**Table of density and volume per atom, crystals of three elements**

Calculated values (PET-MAD-S 1.6, UPET 0.3.1) of the density and volume per atom are tabulated for 11 crystals of three elements. Unlike the other columns, the mean atomic mass is fixed by the formula.

| crystal | density (g/cm³) | mean atomic mass (u) | volume per atom (Å³) |
|---|---|---|---|
| Al5CuAg4 (P-6m2) | 6.57 | 63.0 | 15.932 |
| In2MoO6 (P4_2/mnm) | 6.34 | 46.8 | 12.267 |
| RuCS (Pmn2_1) | 6.80 | 48.4 | 11.814 |
| ZrSnSe4 (Imma) | 5.38 | 87.6 | 27.029 |
| Mg5ZnO6 (P31m) | 3.32 | 23.6 | 11.793 |
| Ge2SeS (Pmm2) | 4.84 | 64.1 | 21.974 |
| ZrHfS4 (P4/nbm) | 5.31 | 66.3 | 20.734 |
| Si2Bi2O (I4/mmm) | 5.33 | 98.0 | 30.519 |
| Y4P2Se3 (P-6m2) | 4.43 | 72.7 | 27.261 |
| SrCuO2 (Cmcm) | 5.33 | 45.8 | 14.254 |
| Na4BrCl3 (Pm-3m) | 2.50 | 34.8 | 23.110 |

The volume per atom and the mean atomic mass tend to increase together. Against the tendency, the mean atomic mass of Na4BrCl3 is lower than that of Al5CuAg4 (34.8 u against 63.0 u), although Na4BrCl3 has the larger volume per atom (23.110 Å³ against 15.932 Å³). SrCuO2 and RuCS likewise depart from the tendency. The volume per atom of SrCuO2 is larger (14.254 Å³ against 11.814 Å³), but its mean atomic mass, at 45.8 u, is lower than the 48.4 u of RuCS.